### Calculated work function and density of states near the Fermi level of films that contain zirconium

Here we compare 8 films that contain zirconium by their work function and density of states near the Fermi level. The values are not measured but calculated, with PBE in CP2K. The calculations use structures that had previously been relaxed with PBEsol.

| crystal | crystal structure | film | work function (eV) | DOS within 0.2 eV of the Fermi level (states/eV per atom) |
|---|---|---|---|---|
| ZrNb(001) | P2_1/m | 11.3 Å | 3.4 | 1.326 |
| Zr9Tl2Cd(111) | – | 8 Å, Tl at the surface | 4.0 | 1.690 |
| ZrTaC2(110) | P4/mmm | 4.6 Å | 3.2 | 0.314 |
| ZrSi(010) | Cmcm | 9.9 Å | 3.3 | 0.906 |
| Zr2Ni(101) | I4/mcm | 6.0 Å | 3.6 | 1.189 |
| Zr3Hf(0001) | P6_3/mmc | 10.2 Å | 4.5 | 1.435 |
| ZrHfN(100) | Pmn2_1 | 8.1 Å | 3.2 | 0.757 |
| ZrHf4C5(100) | C2/m | 18.9 Å | 3.9 | 0.329 |

There is a tendency for work function and density of states near the Fermi level to go together: a larger work function generally comes with a higher density of states near the Fermi level. The tendency has exceptions. One is ZrHf4C5(100), which has a larger work function than ZrNb(001) (3.9 eV against 3.4 eV) but a density of states near the Fermi level of 0.329 states/eV per atom, lower than the 1.326 states/eV per atom of ZrNb(001).